Below are 19 crystals that contain silicon. For each one, the table gives elastic constant C33 and Young's modulus. The values come from PET-OMAD-S calculations in UPET.

| crystal | structure | C33 (GPa) | Young's modulus (GPa) |
|---|---|---|---|
| Si3Sb4 | P6_3/m | 52 | 26.8 |
| Na2Zn2SiSe | P4mm | 53 | 31.7 |
| BaAlSiH | P3m1 | 61 | 88.2 |
| SiSn | P6_3/mmc | 110 | 73.4 |
| Si3C | P-3m1 | 310 | 133.2 |
| Zr2Si2SeS | P4mm | 167 | 186.5 |
| Si7Ge3Sn4 | R3m | 118 | 67.5 |
| SrCd2Si2 | I4/mmm | 97 | 70.9 |
| LaAg3Si2 | P6/mmm | 158 | 66.0 |
| TaSi2 | P6_422 | 391 | 308.5 |
| Hf4Ta5NbSi6 | P3 | 326 | 201.2 |
| SiSn2Pb5 | R3m | 58 | 31.6 |
| CaPd2Si2 | I4/mmm | 179 | 111.6 |
| ZrSi4GeN8 | R3m | 492 | 430.5 |
| Si3Sn2C5 | R3m | 420 | 288.0 |
| InSiB | P6_3/mmc | 67 | 47.8 |
| Zr2ZnCuSi4 | P-4m2 | 177 | 211.6 |
| Si5Pb3 | R3m | 103 | 65.4 |
| Hf4Ta5MoSi6 | P3 | 349 | 207.7 |

ZrSi4GeN8 has the highest Young's modulus, at 430.5 GPa. Si3Sb4 has the lowest, at 26.8 GPa. There is a tendency here. A higher elastic constant C33 mostly means a higher Young's modulus.

Compare LaAg3Si2 with BaAlSiH. LaAg3Si2 has the higher elastic constant C33: 158 GPa against 61 GPa. Its Young's modulus is lower, though: 66.0 GPa against 88.2 GPa. The mean Young's modulus is 276.2 GPa for the 3 crystals that contain zirconium, and 113.7 GPa for the others.